### Computed mean nearest-neighbour distance, effective hole mass, density and effective electron mass of selected crystals that contain titanium

For 8 crystals that contain titanium, the table reports the mean nearest-neighbour distance, effective hole mass, density and effective electron mass, computed at the PBEsol+U level in the unnamed code.

<table>
<tr><th>crystal</th><th>structure</th><th>mean nearest-neighbour distance (Å)</th><th>hole mass (mₑ)</th><th>density (g/cm³)</th><th>electron mass (mₑ)</th></tr>
<tr><td>HfTiPb2O6</td><td>P4mm</td><td>2.047</td><td>0.52</td><td>9.13</td><td>0.31</td></tr>
<tr><td>TiSnPb2O6</td><td>Fm-3m</td><td>2.138</td><td>0.53</td><td>8.79</td><td>0.28</td></tr>
<tr><td>KLuTi2O6</td><td>Amm2</td><td>2.010</td><td>1.41</td><td>5.77</td><td>1.54</td></tr>
<tr><td>RbLuTi2O6</td><td>Amm2</td><td>2.014</td><td>1.43</td><td>6.30</td><td>1.64</td></tr>
<tr><td>NaLuTi2O6</td><td>Amm2</td><td>1.977</td><td>1.47</td><td>5.65</td><td>1.41</td></tr>
<tr><td>TiSiO4</td><td>Cmmm</td><td>1.824</td><td>1.69</td><td>4.24</td><td>0.89</td></tr>
<tr><td>MgTiGeSnO6</td><td>R3</td><td>1.996</td><td>1.73</td><td>5.12</td><td>0.68</td></tr>
<tr><td>MgTi2GeO6</td><td>R3</td><td>1.944</td><td>4.00</td><td>4.38</td><td>2.30</td></tr>
</table>

As a tendency, the density is higher for crystals whose mean nearest-neighbour distance is larger. The tendency does not hold for TiSnPb2O6 and HfTiPb2O6. Although the mean nearest-neighbour distance of TiSnPb2O6 is larger (2.138 Å compared with 2.047 Å), its density, 8.79 g/cm³, is lower than that of HfTiPb2O6, 9.13 g/cm³. Values of the density lie between 4.24 g/cm³, for TiSiO4, and 9.13 g/cm³, for HfTiPb2O6. The series NaLuTi2O6 5.65 g/cm³, KLuTi2O6 5.77 g/cm³, RbLuTi2O6 6.30 g/cm³ shows the density increasing with each substitution further down the group.